Using PBEsol in VASP, the effective electron mass, mean nearest-neighbour distance and band gap were calculated for 7 crystals of space group I-42d that contain nitrogen, and the results are tabulated below.

```
crystal  electron mass (mₑ)  mean nearest-neighbour distance (Å)  band gap (eV)
NaSbN2                0.227                                2.113           1.25
Ge2SiN4               0.308                                1.773           2.60
BeSiN2                0.351                                1.752           3.41
SiC2N4                0.506                                1.524           2.46
Zr2HfN4               0.570                                2.045           1.44
Zr2SiN4               0.589                                1.841           1.28
CdCN2                 0.834                                1.471           2.56
```

Where the band gap is larger, the mean nearest-neighbour distance is mostly smaller. Ge2SiN4 and SiC2N4 run against this: Ge2SiN4 has the larger band gap (2.60 eV against 2.46 eV), yet its mean nearest-neighbour distance is larger, 1.773 Å against 1.524 Å. The largest band gap belongs to BeSiN2 and the smallest band gap to NaSbN2.